## Ionisation energy and band gap across a set of films with (110) faces

Using VASP 6.6.1 at the HSEsol level, we computed the ionisation energy and band gap of 13 films with (110) faces. The table collects these results. Keep in mind that the geometries come from a PBE relaxation carried out beforehand.

```
crystal,crystal structure,film,ionisation energy (eV),band gap (eV)
LiAgF2(110),Pmn2_1,8.5 Å,7.78,3.2
SiO2(110),C222_1,13.2 Å,7.68,3.1
Hf2Sn3O10(110),–,"7 Å, Hf at the surface",7.29,3.1
CdS(110),zinc blende,16.5 Å,6.69,2.2
InCuSe2(110),I-42d,4.1 Å,5.96,2.0
InP(110),zinc blende,12.6 Å,5.65,1.7
Li3Sb(110),Fm-3m,9.3 Å,4.19,1.5
SnS(110),Pnma,9.5 Å,5.60,1.4
HgTe(110),zinc blende,9.4 Å,5.48,1.1
AlP(110),zinc blende,5.8 Å,6.10,1.1
InAs(110),zinc blende,13.1 Å,5.30,1.0
BSb(110),zinc blende,9.3 Å,5.18,0.9
TiPtSi(110),half-Heusler,10.4 Å,4.52,0.5
```

- Crystals with a larger band gap mostly have a higher ionisation energy as well, although this is a tendency rather than a strict rule.
- A counterexample is found in Li3Sb(110) and InAs(110): 1.5 eV against 1.0 eV in band gap, so Li3Sb(110) has the larger band gap, but 4.19 eV against 5.30 eV in ionisation energy, so its ionisation energy is lower.
- Compare also InP(110) with AlP(110). With 1.7 eV against 1.1 eV, InP(110) has the larger band gap, while its ionisation energy is lower: 5.65 eV for InP(110) and 6.10 eV for AlP(110).
- The ionisation energy ranges from 4.19 eV for Li3Sb(110) to 7.78 eV for LiAgF2(110).